### A table of crystals of three elements and their elastic constant C13 and elastic constant C11

We calculated the elastic constant C13 and elastic constant C11 of 8 crystals of three elements. The method was PET-MAD-S 1.6, and the program was UPET. The results fill the table below. The mean atomic mass is simply worked out from the chemical formula, not from the calculations.

| crystal | structure | C13 (GPa) | mean atomic mass (u) | C11 (GPa) |
|---|---|---|---|---|
| Si5Ge2C3 | R3m | 91 | 32.2 | 213.3 |
| Sc3InN4 | R-3m | 88 | 38.2 | 402.8 |
| Ba2MgCl6 | P-3m1 | 28 | 56.9 | 34.3 |
| MgZnSe2 | P-4m2 | 44 | 61.9 | 90.8 |
| Ag2ClF | P4/mmm | 44 | 67.5 | 57.7 |
| YAgSi | P-62m | 59 | 75.0 | 143.3 |
| LiIn2Ag2 | R-3m | 33 | 90.5 | 75.5 |
| CuBiTe2 | R3m | 34 | 131.9 | 33.6 |

Si5Ge2C3 has the highest elastic constant C13 in the table, at 91 GPa. Ba2MgCl6 has the lowest, at 28 GPa. The elastic constant C11 and the elastic constant C13 tend to rise together. Where the elastic constant C11 is higher, the elastic constant C13 is usually higher too. Not every crystal fits. Sc3InN4 has a higher elastic constant C11 than Si5Ge2C3, 402.8 GPa against 213.3 GPa. Yet its elastic constant C13 is lower, 88 GPa against 91 GPa.